Using PET-MAD-S 1.6 as implemented in UPET 0.3.1, we obtain the maximum shift of a host atom and outward shift of the neighbours of 16 point defects in crystals that contain silicon, shown in the table.

| crystal | crystal structure | defect | max. shift of a host atom (Å) | mean outward shift of neighbours (Å) |
|---|---|---|---|---|
| ThPt2Si2 | Immm | Pt vacancy, −1.2% biaxial strain in the (100) plane, cell of 24 atoms | 0.11 | −0.1 |
| HfTa2Si6 | C222 | Ta vacancy, cell of 35 atoms | 0.17 | −0.1 |
| Ba3Si4 | P4_2/mnm | Si vacancy (3-fold site), cell of 27 atoms | 0.50 | −0.1 |
| Si3Ge4 | R3m | Ge-on-Si antisite (site 6 of 6), cell of 42 atoms | 0.05 | 0.0 |
| HfPtSi2 | Pmn2_1 | Pt vacancy, cell of 31 atoms | 0.14 | 0.0 |
| PtSi | Pnma | Si vacancy, cell of 31 atoms | 0.16 | 0.0 |
| Si3Ge4Sn | P-43m | Sn vacancy, cell of 31 atoms | 0.45 | −0.4 |
| SiTe2 | – | Si-on-Te antisite, sheet, cell of 36 atoms | 0.37 | −0.1 |
| VW4Si7Ge3 | Cm | Si vacancy (site 3 of 7), cell of 29 atoms | 0.16 | 0.0 |
| Si11Sn | Cm | Sn-on-Si antisite (site 7 of 11), cell of 36 atoms | 0.20 | 0.2 |
| SiGe9 | R3m | Si-on-Ge antisite (site 5 of 9), cell of 30 atoms | 0.05 | 0.0 |
| SiGeO4 | C222_1 | Ge-on-Si antisite, cell of 24 atoms | 0.14 | 0.1 |
| Pt2Si | P-62m | Si-on-Pt antisite (4-fold site), cell of 27 atoms | 0.76 | 0.3 |
| ZrTiSi2 | Pmc2_1 | Zr vacancy, cell of 31 atoms | 0.17 | −0.1 |
| WSi2 | I4/mmm | W vacancy, −0.5% biaxial strain in the (001) plane, cell of 26 atoms | 0.03 | 0.0 |
| ZrTi3Mo4Si8 | C2 | Ti-on-Mo antisite (next to 6 Si), cell of 32 atoms | 0.36 | 0.1 |

No consistent trend links the maximum shift of a host atom to the outward shift of the neighbours among the crystals listed. Of all crystals listed, the Si-on-Pt antisite in Pt2Si shows the largest maximum shift of a host atom, at 0.76 Å, while the W vacancy in WSi2 shows the smallest, at 0.03 Å.